Fermi velocity and density of states near the Fermi level were calculated for 9 crystals that contain hafnium with LDA in GPAW and are collected below. Input structures: relaxed with PBEsol. The mean atomic mass needs no calculation and is given from the formula.

```
crystal                mean Fermi velocity (×10⁵ m/s)  DOS within 0.2 eV of the Fermi level (states/eV per atom)  mean atomic mass (u)
HfWSiC (R3m)                                      3.9                                                      0.416                   101
HfCu (CsCl type)                                  2.7                                                      1.406                   121
HfMoN2 (P-6m2)                                    5.0                                                      0.424                    76
LaHfCoAu (Amm2)                                   3.4                                                      0.796                   143
CeHf (R-3m)                                       2.6                                                      2.454                   159
HfNbC2 (R-3m)                                     6.4                                                      0.311                    74
HfCoAs (half-Heusler)                             1.3                                                      1.086                   104
HfTaSiC (R3m)                                     4.5                                                      0.569                   100
HfMoSiC (R3m)                                     3.6                                                      0.444                    79
```

HfNbC2 has the highest Fermi velocity in the table, 6.4 ×10⁵ m/s. HfCoAs has the lowest, 1.3 ×10⁵ m/s. In most rows a higher density of states near the Fermi level goes with a lower Fermi velocity. Exception: HfCu has the higher density of states near the Fermi level (1.406 states/eV per atom vs 1.086 states/eV per atom for HfCoAs), but its Fermi velocity is higher (2.7 ×10⁵ m/s vs 1.3 ×10⁵ m/s). Mean Fermi velocity: 4.6 ×10⁵ m/s for the 4 crystals that contain carbon, 3.0 ×10⁵ m/s for the others.